# Crystals of space group C2/m: calculated density and mean nearest-neighbour distance

For 18 crystals of space group C2/m, the density and mean nearest-neighbour distance were calculated with PET-OMat-S+D3(BJ), using UPET. The results are given in the table below. The column of mean atomic mass requires no calculation, as it is determined by the formula.

| crystal | mean atomic mass (u) | density (g/cm³) | mean nearest-neighbour distance (Å) |
|---|---|---|---|
| BiSbS3 | 85 | 5.901 | 2.57 |
| NbAs2 | 81 | 7.561 | 2.60 |
| ZrO2 | 41 | 4.577 | 2.01 |
| AlTe | 77 | 4.232 | 2.61 |
| SbSe2 | 93 | 5.930 | 2.56 |
| SiSn3O8 | 43 | 6.361 | 1.91 |
| Ge3PbO8 | 46 | 7.168 | 1.93 |
| Y3Sc4N7 | 39 | 5.132 | 2.28 |
| Ga2AsP | 61 | 4.669 | 2.36 |
| ZrGeO4 | 38 | 4.791 | 1.85 |
| Sb2Te2S | 106 | 5.995 | 2.83 |
| Li3Al2GaO6 | 20 | 4.023 | 1.96 |
| Sb2S3 | 68 | 4.720 | 2.51 |
| WTeS | 114 | 8.914 | 2.51 |
| Na2GaCoO4 | 30 | 5.027 | 2.05 |
| Bi4BrNO4 | 99 | 9.131 | 2.32 |
| BiCl3 | 79 | 4.182 | 2.74 |
| PtSnSe2S2 | 89 | 6.660 | 2.49 |

As a general tendency, the mean nearest-neighbour distance is larger where the mean atomic mass is higher. One exception concerns Bi4BrNO4 and AlTe. The mean atomic mass is higher for Bi4BrNO4 (99 u) than for AlTe (77 u), while the mean nearest-neighbour distance of Bi4BrNO4, at 2.32 Å, is smaller than that of AlTe, at 2.61 Å. Of all crystals listed, Sb2Te2S has the largest mean nearest-neighbour distance (2.83 Å), while ZrGeO4 has the smallest (1.85 Å).